### Calculated volume per atom and density for crystals of 5 elements

We calculated volume per atom and density for 17 crystals of 5 elements with MACE-MPA-0, using MACE 0.3.16, and put the results in the table below. The mean atomic mass follows directly from the chemical formula, so no calculation was needed for it.

| crystal | structure | volume per atom (Å³) | density (g/cm³) | mean atomic mass (u) |
|---|---|---|---|---|
| Li4Ti2SiGeO10 | P-4m2 | 10.9 | 3.25 | 21 |
| Mg3CdSiSnO8 | R3m | 11.5 | 4.77 | 33 |
| YSc3AlInN6 | Pmm2 | 11.8 | 5.26 | 37 |
| Mn2Co4NiPdO8 | C2/m | 10.9 | 6.06 | 40 |
| BaSr3Sc2Nb2O12 | P4mm | 14.0 | 5.14 | 43 |
| Y2Sc2Ga2InN7 | Imm2 | 12.2 | 6.02 | 44 |
| Na2Li2Ta3NbO12 | R3 | 11.8 | 6.26 | 44 |
| BaSrTiRuO6 | P4_2/mmc | 12.9 | 6.05 | 47 |
| Hf4TiSi2SnO16 | P-4m2 | 12.0 | 6.88 | 50 |
| SrCaHfRuO6 | I-4 | 12.9 | 6.49 | 50 |
| TaNb2AlCN3 | Pmm2 | 10.7 | 8.71 | 56 |
| BaSrTiPbO6 | F-43m | 14.3 | 6.71 | 58 |
| SrDyCdSbO6 | F-43m | 14.5 | 6.65 | 58 |
| AlGaIn2AsP3 | Amm2 | 24.3 | 4.23 | 62 |
| Ba4NbRuPb2O12 | I4/mmm | 15.6 | 7.21 | 67 |
| Ga4Fe2WMoGe4 | I-42m | 15.6 | 8.51 | 80 |
| AlIn2TlSbAs3 | Cm | 29.9 | 5.61 | 101 |

Roughly speaking, crystals with a higher mean atomic mass tend to have a larger volume per atom too. One exception is TaNb2AlCN3 against BaSr3Sc2Nb2O12: TaNb2AlCN3 has the higher mean atomic mass (56 u versus 43 u), but its volume per atom is smaller, 10.7 Å³ versus 14.0 Å³. Of all the crystals listed, AlIn2TlSbAs3 comes out with the largest volume per atom, 29.9 Å³, while TaNb2AlCN3 has the smallest, 10.7 Å³. Keep in mind that some of these crystals exist only on paper, and calculations of this kind can't say whether every one of them can be made.